We calculated the surface energy and mean nearest-neighbour distance of 10 films that contain lanthanum with PET-OMAD-S, using UPET, and collect the results here.

```
crystal,crystal structure,film,surface energy (J/m²),mean nearest-neighbour distance (Å)
LaSn2(100),Cmmm,4.5 Å,0.70,3.16
LaIr2As2(110),P4/nmm,8.7 Å,0.92,2.57
LaInO3(100),Pnma,5.9 Å,0.83,2.15
CaLaCd2(110),Heusler,8.1 Å,0.65,3.26
LaRu2As2(100),I4/mmm,8.4 Å,1.41,2.53
La2Bi(100),I4/mmm,9.3 Å,0.59,3.31
LaSi2(100),I4_1/amd,6.4 Å,0.80,2.58
LaAlO3(100),I4/mcm,10.8 Å,1.00,1.98
LaPd2Ge2(100),I4/mmm,4.3 Å,1.10,2.53
CaLaCu4Ge4(010),C2/m,8.4 Å,1.15,2.52
```

On the whole, a larger mean nearest-neighbour distance goes with a lower surface energy, but not in every case. One exception is LaRu2As2(100), with a mean nearest-neighbour distance of 2.53 Å and a surface energy of 1.41 J/m², compared with LaAlO3(100), with a mean nearest-neighbour distance of 1.98 Å and a surface energy of 1.00 J/m². Its mean nearest-neighbour distance is larger, but its surface energy is higher. Comparing LaPd2Ge2(100) with LaInO3(100) gives a further exception. The mean nearest-neighbour distance is larger for LaPd2Ge2(100) (2.53 Å against 2.15 Å), but the surface energy of LaPd2Ge2(100) is higher (1.10 J/m² against 0.83 J/m²). The crystals LaIr2As2(110) and LaRu2As2(100) have nearly the same mean nearest-neighbour distance, 2.57 Å and 2.53 Å, but clearly different values of surface energy, 0.92 J/m² and 1.41 J/m². Of all the crystals listed, LaRu2As2(100) has the highest surface energy (1.41 J/m²) and La2Bi(100) the lowest (0.59 J/m²).